Results for crystals that contain magnesium: effective electron mass and maximum zone-centre phonon frequency without LO shift

Here are 10 crystals that contain magnesium with their effective electron mass and maximum zone-centre phonon frequency without LO shift, calculated with PBE using VASP. The average atomic mass column needs no calculation beyond the formula itself.

| crystal | electron mass (mₑ) | mean atomic mass (u) | max. phonon at Γ, no LO shift (cm⁻¹) |
|---|---|---|---|
| NaMgF3 (cubic perovskite) | 0.554 | 21 | 520 |
| MgZrSeC (P3m1) | 0.975 | 52 | 761 |
| Mg2ZnO3 (P-3m1) | 0.299 | 27 | 600 |
| Mg3CdS4 (Pm-3m) | 0.193 | 39 | 279 |
| MgZnCd2Se4 (I-4) | 0.106 | 79 | 276 |
| Mg2PBr (P3m1) | 0.208 | 40 | 323 |
| MgZnO2 (P-4m2) | 0.260 | 30 | 517 |
| MgHfO3 (C2/m) | 0.424 | 50 | 764 |
| MgSiN2 (R3m) | 0.261 | 20 | 1030 |
| Mg2Zn3CdO6 (P3m1) | 0.214 | 38 | 588 |

In terms of maximum zone-centre phonon frequency without LO shift, the range runs from 276 cm⁻¹ for MgZnCd2Se4 up to 1030 cm⁻¹ for MgSiN2. Crystals with a larger effective electron mass mostly have a higher maximum zone-centre phonon frequency without LO shift as well, though not in every case. NaMgF3 doesn't follow this. Its effective electron mass is larger than that of MgSiN2 (0.554 mₑ against 0.261 mₑ), yet its maximum zone-centre phonon frequency without LO shift, 520 cm⁻¹, is lower than the 1030 cm⁻¹ of MgSiN2. Whether all of these crystals can be made is not something these calculations tell us. Some are known only on paper.